### Table of change in volume per atom and distance to the site's neighbours for point defects in crystals that contain nitrogen

The table lists the change in volume per atom and distance to the site's neighbours of 10 point defects in crystals that contain nitrogen, calculated with PBE in the unnamed plane-wave code.

| crystal | crystal structure | defect | change in volume (%) | mean distance to neighbours (Å) |
|---|---|---|---|---|
| ScN | rock salt | 12.5% S | 6.2 | 2.4110 |
| Hf5C3N2 | R-3m | S-doped, cell of 30 atoms | 2.5 | 2.5147 |
| BN | zinc blende | Si-doped, cell of 54 atoms | 2.3 | 1.7005 |
| YSc4N5 | C2/m | 6.67% C | 0.7 | 2.3407 |
| Ta3Mo3N4 | P4mm | 25% O | 0.5 | 2.2344 |
| HfN | rock salt | 12.5% Zr | 0.4 | 2.3012 |
| Hf3TiN4 | C2/m | Zr-doped, +1.5% biaxial strain in the (010) plane, cell of 32 atoms | 0.1 | 2.2872 |
| Sc3InN | Pm-3m | 12.5% Pb | 0.1 | 3.1813 |
| Al2PN | R3m | 6.25% S | −0.4 | 2.3266 |
| AlGa7P6N2 | R3m | 4.76% Zn | −0.4 | 2.0316 |

No clear relation between distance to the site's neighbours and change in volume per atom is apparent in this table.